This table covers 6 crystals that contain yttrium. For each crystal it gives the band gap and refractive index. The values come from calculations with r2SCAN, run in the unnamed code.

| crystal | structure | band gap (eV) | long-wavelength refractive index |
|---|---|---|---|
| YSc2In2N5 | Immm | 1.5 | 2.9 |
| YScAlGaN4 | Cm | 1.9 | 2.7 |
| LuYV2O8 | I-4 | 3.1 | 2.2 |
| Ba2YNbO6 | Fm-3m | 3.5 | 2.1 |
| LiYS2 | I-42d | 3.3 | 2.0 |
| YNbO4 | C2/m | 3.8 | 2.0 |

The band gap ranges from 1.5 eV for YSc2In2N5 to 3.8 eV for YNbO4. In most cases, the crystal with the larger band gap has the lower refractive index. Ba2YNbO6 and LiYS2 go against this tendency. The band gap of Ba2YNbO6 is larger, at 3.5 eV against 3.3 eV. Yet its refractive index is higher, at 2.1 against 2.0.